# Data brief: surface energy and mean nearest-neighbour distance of films that contain gallium

Each row is one of 10 films that contain gallium. The columns give surface energy and mean nearest-neighbour distance. Every value was calculated with MACE-MPA-0, using MACE.

\begin{tabular}{lrrrr}
\hline
crystal & crystal structure & film & surface energy (J/m²) & mean nearest-neighbour distance (Å) \\
\hline
Ga3Sb2As(11-20) & P3m1 & 8.5 Å & 0.421 & 2.565 \\
Ga2O3(100) & C2/m & 17.9 Å & 0.444 & 1.884 \\
Al4GaSb5(11-20) & R3m & 8.7 Å & 0.500 & 2.664 \\
AlGa2As3(010) & Imm2 & 12.2 Å & 0.551 & 2.465 \\
Ga3SbAs2(010) & Imm2 & 12.4 Å & 0.562 & 2.510 \\
Al2GaInP4(010) & Cm & 7.9 Å & 0.692 & 2.367 \\
ScAlGaN3(010) & Imm2 & 4.3 Å & 0.888 & 2.080 \\
MgGaInO4(11-20) & R3m & 8.4 Å & 1.078 & 1.980 \\
LiGaO2(100) & Pna2\_1 & 13.5 Å & 1.210 & 1.858 \\
AlGaO3(11-20) & R-3 & 4.9 Å & 1.484 & 1.840 \\
\hline
\end{tabular}

The highest surface energy belongs to AlGaO3(11-20), at 1.484 J/m². The lowest belongs to Ga3Sb2As(11-20), at 0.421 J/m². The mean nearest-neighbour distance and the surface energy tend to move in opposite directions. Crystals with a larger mean nearest-neighbour distance mostly have a lower surface energy. Ga3SbAs2(010) and Ga2O3(100) form an exception. Ga3SbAs2(010) has a larger mean nearest-neighbour distance (2.510 Å against 1.884 Å). Its surface energy is higher all the same (0.562 J/m² against 0.444 J/m²). A mean surface energy of 1.054 J/m² holds for the 4 crystals that contain oxygen. The remaining ones average 0.602 J/m². Ga2O3(100) and LiGaO2(100) match closely in mean nearest-neighbour distance (1.884 Å, 1.858 Å). They part clearly in surface energy (0.444 J/m², 1.210 J/m²).